Using r2SCAN+D3(BJ) in VASP, we calculated the shear modulus, bulk modulus, band gap and lattice parameter a of 8 crystals with the rock-salt structure, and the results are listed below.

```
crystal	shear modulus (GPa)	bulk modulus (GPa)	band gap (eV)	a (Å)
MgO	144	176.30	5.885	4.17
CaO	85	120.64	4.185	4.79
SrO	62	96.39	3.744	5.15
SnAs	41	78.56	0.000	5.71
SrS	36	54.42	2.870	6.02
SrSe	31	46.68	2.612	6.24
CuTe	28	84.98	0.000	5.42
SrTe	23	36.43	2.102	6.67
```

On the whole, band gap and shear modulus go together here: where the band gap is larger, the shear modulus is usually higher too. Exceptions exist. Take SrSe: its band gap, 2.612 eV, is larger than that of SnAs, 0.000 eV. Yet its shear modulus, 31 GPa, is lower than that of SnAs, 41 GPa. The series SrO 3.744 eV, SrS 2.870 eV, SrSe 2.612 eV, SrTe 2.102 eV swaps a single element for the next one down the same group, and the band gap goes down each time.